The table lists the mean nearest-neighbour distance and density of states near the Fermi level of 8 crystals that contain sulfur, calculated with LDA in CP2K.

| crystal | structure | mean nearest-neighbour distance (Å) | DOS within 0.2 eV of the Fermi level (states/eV per atom) |
|---|---|---|---|
| Zr2Te2SeS | P3m1 | 2.68 | 0.22 |
| TiSnSe2S2 | C2/m | 2.50 | 0.30 |
| VMoSe2S2 | P-6m2 | 2.42 | 0.36 |
| Al2CuSnS5 | P3m1 | 2.41 | 0.28 |
| CuS2 | R-3m | 2.31 | 0.56 |
| Na2Mn2CS | P4mm | 2.30 | 0.65 |
| NiSBr | Pmmn | 2.26 | 0.59 |
| MnNiSeS | Pmc2_1 | 2.19 | 0.43 |

In this set, Zr2Te2SeS has the lowest density of states near the Fermi level, 0.22 states/eV per atom, and Na2Mn2CS the highest, 0.65 states/eV per atom. As a tendency, the mean nearest-neighbour distance is smaller for the crystals with a higher density of states near the Fermi level. Na2Mn2CS and MnNiSeS run against this tendency. The density of states near the Fermi level is 0.65 states/eV per atom for Na2Mn2CS and 0.43 states/eV per atom for MnNiSeS, but the mean nearest-neighbour distance of Na2Mn2CS, 2.30 Å, is larger than that of MnNiSeS, 2.19 Å. Crystals that contain selenium, 4 in this table, reach a mean density of states near the Fermi level of 0.33 states/eV per atom. The remaining crystals have a mean of 0.52 states/eV per atom.